Below are PBE values of density of states near the Fermi level, distance to the site's neighbours, substitution energy and change in volume per atom for 9 point defects in crystals that contain copper, all calculated with the unnamed plane-wave code.

<table>
<tr><th>crystal</th><th>crystal structure</th><th>defect</th><th>DOS within 0.4 eV of the Fermi level (states/eV per atom)</th><th>mean distance to neighbours (Å)</th><th>substitution energy (eV)</th><th>change in volume (%)</th></tr>
<tr><td>CuAsS</td><td>Pnma</td><td>Ni-doped, cell of 24 atoms</td><td>0.19</td><td>2.2308</td><td>0.05</td><td>-1.11</td></tr>
<tr><td>CuAg11Sn4</td><td>Fmm2</td><td>Ga-doped, cell of 32 atoms</td><td>0.28</td><td>2.9450</td><td>0.03</td><td>-1.19</td></tr>
<tr><td>Cu5Au2Pd</td><td>P4/mmm</td><td>Li-doped, cell of 32 atoms</td><td>0.30</td><td>2.6687</td><td>-0.32</td><td>-1.09</td></tr>
<tr><td>SrCu2O3</td><td>Pmmn</td><td>Y-doped, cell of 48 atoms</td><td>0.32</td><td>2.4549</td><td>-1.65</td><td>-1.44</td></tr>
<tr><td>Cu3AuSn4</td><td>C2/m</td><td>Cd-doped, cell of 32 atoms</td><td>0.35</td><td>2.8780</td><td>0.88</td><td>1.21</td></tr>
<tr><td>Y2Ga8Cu</td><td>P4/mmm</td><td>Ge-doped, cell of 33 atoms</td><td>0.38</td><td>3.0530</td><td>0.14</td><td>0.23</td></tr>
<tr><td>BaZnCuAs2</td><td>I-4m2</td><td>Cs-doped, cell of 25 atoms</td><td>0.45</td><td>3.7642</td><td>2.07</td><td>2.09</td></tr>
<tr><td>CuO</td><td>P4_2/mmc</td><td>N-doped, cell of 32 atoms</td><td>0.55</td><td>1.9137</td><td>2.61</td><td>-0.38</td></tr>
<tr><td>Y3ScCu4</td><td>Im-3m</td><td>Sr-doped, cell of 32 atoms</td><td>0.75</td><td>3.2163</td><td>0.54</td><td>2.48</td></tr>
</table>

The largest change in volume per atom in the table belongs to Sr-doped Y3ScCu4 (2.48 %), the smallest change in volume per atom to Y-doped SrCu2O3 (-1.44 %). A larger change in volume per atom mostly goes with a higher density of states near the Fermi level, though not in every case. Exceptions exist. One is Ni-doped CuAsS, whose change in volume per atom of -1.11 % is larger than the -1.44 % of Y-doped SrCu2O3, while its density of states near the Fermi level of 0.19 states/eV per atom is lower than the 0.32 states/eV per atom of Y-doped SrCu2O3. Cd-doped Cu3AuSn4 and N-doped CuO likewise deviate from the trend. With 1.21 %, the change in volume per atom of Cd-doped Cu3AuSn4 is larger than the -0.38 % of N-doped CuO, but the density of states near the Fermi level of Cd-doped Cu3AuSn4 is lower: 0.35 states/eV per atom against 0.55 states/eV per atom. Defect energies are for neutral defects, with atoms exchanged with the pure elements.